Crystals that contain antimony and their calculated densities of states near the Fermi level

Listed below are the densities of states near the Fermi level of 6 crystals that contain antimony. The numbers come from calculations with PBE+D3 as the method and VASP as the code. The structures used here had been relaxed beforehand with a different method, PBEsol. The column of mean atomic mass comes from the formula, not from the calculations.

| crystal | structure | mean atomic mass (u) | DOS within 0.2 eV of the Fermi level (states/eV per atom) |
|---|---|---|---|
| In2AuSb3 | Imm2 | 132.0 | 0.447 |
| In2SbF | P4/nmm | 92.6 | 0.393 |
| GaSbP2 | P3m1 | 63.4 | 0.373 |
| In3Ag3SnSb | Pmm2 | 113.6 | 0.371 |
| GaInSbAs | P3m1 | 95.3 | 0.103 |
| In2BSb3 | Imm2 | 101.0 | 0.079 |

The density of states near the Fermi level spans from 0.079 states/eV per atom for In2BSb3 to 0.447 states/eV per atom for In2AuSb3. Between the mean atomic mass and the density of states near the Fermi level, no consistent trend can be seen here.